Crystals that contain oxygen: calculated Poisson's ratio and minimum optical phonon frequency

For 13 crystals that contain oxygen, the Poisson's ratio and minimum optical phonon frequency were calculated in MACE at the MACE-MPA-0 level and are listed below.

```
crystal	structure	Poisson's ratio	min. optical phonon at Γ (cm⁻¹)
Ba3CaSb2O	P4/mmm	0.386	-105
TaNbO4	Cmmm	0.361	86
Y2TaNbO8	Pnc2	0.353	13
CaTeO4	P6_222	0.352	-38
BeAg2SiO4	Pc	0.349	52
Ti2TaNbO8	Pnc2	0.339	35
BaAl2PbO6	P4/mmm	0.329	-67
Lu2NbAlO7	Cm	0.323	87
MgHf2O5	Cmcm	0.296	61
Ba2ZrRuO6	Fm-3m	0.285	109
HfTi2SiO8	C2/m	0.269	-163
K2TaVO6	Amm2	0.268	108
MoTe3O12	Im-3m	0.244	-171
```

Sorting by Poisson's ratio does not bring the minimum optical phonon frequencies into any recognisable pattern. Reading the table: phonon frequencies listed as negative are imaginary frequencies. Where one appears, the structure is not stable in this form.